## A table of elastic constant C12 and lattice parameter c for crystals of space group P6_3cm

Here we present elastic constant C12 and lattice parameter c for 6 crystals of space group P6_3cm, all calculated with r2SCAN in the unnamed plane-wave code.

```json
[
  {"crystal": "YGaO3", "C12 (GPa)": 111, "c (Å)": 11.62},
  {"crystal": "LuGaO3", "C12 (GPa)": 121, "c (Å)": 11.61},
  {"crystal": "ScGaO3", "C12 (GPa)": 149, "c (Å)": 11.51},
  {"crystal": "Li8SnO6", "C12 (GPa)": 56, "c (Å)": 10.75},
  {"crystal": "Li8TiO6", "C12 (GPa)": 51, "c (Å)": 10.72},
  {"crystal": "Li8GeO6", "C12 (GPa)": 47, "c (Å)": 10.67}
]
```

At the two ends of the lattice parameter c range sit YGaO3, with 11.62 Å, and Li8GeO6, with 10.67 Å. As a general tendency, the lattice parameter c is larger in crystals whose elastic constant C12 is higher.

ScGaO3 and YGaO3 go against this trend: ScGaO3 has the higher elastic constant C12 of the two (149 GPa against 111 GPa), yet its lattice parameter c is smaller (11.51 Å against 11.62 Å). The 3 crystals that contain gallium have a mean lattice parameter c of 11.58 Å, compared with 10.71 Å for the rest.